# Elemental crystals, calculated density of states near the Fermi level and Young's modulus

For 8 elemental crystals we calculated the density of states near the Fermi level and Young's modulus with PW91 in VASP. The values are set out in the following table.

```
crystal  structure  DOS within 0.2 eV of the Fermi level (states/eV per atom)  Young's modulus (GPa)
Cs             bcc                                                       1.29                      2
Ba             bcc                                                       1.25                     14
Ge         diamond                                                       0.03                    102
Cu             fcc                                                       0.30                    131
Pt             fcc                                                       1.91                    149
Ta             bcc                                                       1.36                    167
W              bcc                                                       0.47                    371
Ir             fcc                                                       0.97                    535
```

In this table there is no clear relationship between Young's modulus and density of states near the Fermi level. For Young's modulus, the extremes are Ir at 535 GPa and Cs at 2 GPa, the former being the highest and the latter the lowest in the table.